Crystals of space group Cmmm, calculated minimum direct gap and mean nearest-neighbour distance

For 9 crystals of space group Cmmm, the minimum direct gap and mean nearest-neighbour distance given below were calculated with PBEsol, using VASP 6.6.1. The mean atomic mass given in the table derives from the formula alone.

```
crystal      minimum direct gap (eV)  mean atomic mass (u)  mean nearest-neighbour distance (Å)
Tl6SiGeF14                      3.44                  72.4                                2.144
Hf3SnO8                         2.09                  65.2                                2.174
Sc4TeSeO4                       1.02                  45.0                                2.295
InTl2I3                         1.24                 150.7                                3.568
Cs2Ge2BrCl5                     0.50                  66.8                                2.836
Sc2GaInN4                       0.65                  41.3                                2.188
ZrHf2SiO8                       2.61                  50.4                                1.920
La3ScAl2O9                      3.16                  44.0                                2.031
AlCuCl4                         1.33                  38.7                                2.331
```

The mean nearest-neighbour distance is largest for InTl2I3, at 3.568 Å, and smallest for ZrHf2SiO8, at 1.920 Å. Crystals with a larger minimum direct gap generally have a smaller mean nearest-neighbour distance. Tl6SiGeF14 departs from this tendency: its minimum direct gap is larger than that of ZrHf2SiO8 (3.44 eV against 2.61 eV), yet its mean nearest-neighbour distance is larger (2.144 Å against 1.920 Å).